Crystals of space group P-42_1m: calculated mean nearest-neighbour distance and maximum zone-centre phonon frequency without LO shift

The mean nearest-neighbour distance and maximum zone-centre phonon frequency without LO shift shown below for 13 crystals of space group P-42_1m were calculated with SevenNet-0, with every run done in SevenNet.

| crystal | mean nearest-neighbour distance (Å) | max. phonon at Γ, no LO shift (cm⁻¹) |
|---|---|---|
| Sr2MgPb2O7 | 2.113 | 599 |
| Y2Si3P4O3 | 2.012 | 759 |
| PtIrO4 | 1.990 | 681 |
| MgSb2O6 | 1.962 | 772 |
| Li2AgF6 | 1.956 | 474 |
| Ta2PdO6 | 1.951 | 862 |
| MgNb2O6 | 1.950 | 830 |
| HfGeO4 | 1.949 | 789 |
| TiRuO4 | 1.949 | 704 |
| TiVO4 | 1.895 | 702 |
| VGaO4 | 1.843 | 876 |
| VAlO4 | 1.834 | 895 |
| MgAs2O6 | 1.807 | 863 |

Sorting the table by mean nearest-neighbour distance shows the maximum zone-centre phonon frequency without LO shift mostly decreasing as the mean nearest-neighbour distance increases. The rule does not hold for every pair. Although Ta2PdO6 has the larger mean nearest-neighbour distance (1.951 Å, compared with 1.895 Å for TiVO4), its maximum zone-centre phonon frequency without LO shift of 862 cm⁻¹ is higher than the 702 cm⁻¹ of TiVO4. Y2Si3P4O3 and Li2AgF6 also go against the tendency: Y2Si3P4O3 has the larger mean nearest-neighbour distance (2.012 Å against 1.956 Å), yet its maximum zone-centre phonon frequency without LO shift is higher than that of Li2AgF6 (759 cm⁻¹ against 474 cm⁻¹). With almost equal mean nearest-neighbour distance, 1.962 Å for MgSb2O6 and 1.956 Å for Li2AgF6, the two crystals still differ clearly in maximum zone-centre phonon frequency without LO shift: 772 cm⁻¹ and 474 cm⁻¹.